Crystals that contain oxygen: calculated refractive indices at 589 nm with excitons

The refractive indices at 589 nm with excitons shown here for 9 crystals that contain oxygen were not measured but calculated, with HSE06+BSE as implemented in VASP. Structural relaxation had been carried out separately, with HSE06, prior to these calculations. Values of the mean atomic mass were taken from the chemical formula and did not come from the calculations.

| crystal | structure | refractive index at 589 nm, with excitons | mean atomic mass (u) |
|---|---|---|---|
| BaZrO3 | cubic perovskite | 2.238 | 55.31 |
| Hf2SiSnO8 | Immm | 2.030 | 52.65 |
| MnWO4 | P2/c | 2.433 | 50.46 |
| ZrCdO3 | R-3 | 2.169 | 50.33 |
| SnO2 | Fd-3m | 1.925 | 50.24 |
| GeO2 | I-42d | 1.686 | 34.88 |
| NaGaO2 | R-3m | 1.949 | 31.18 |
| SiO2 | I-42d | 1.501 | 20.03 |
| SiO2 | fluorite | 2.020 | 20.03 |

Crystals with a higher refractive index at 589 nm with excitons generally also had a higher mean atomic mass. An exception to this tendency was SiO2 (fluorite): its refractive index at 589 nm with excitons was higher than that of GeO2 (2.020 against 1.686), yet its mean atomic mass was lower (20.03 u against 34.88 u).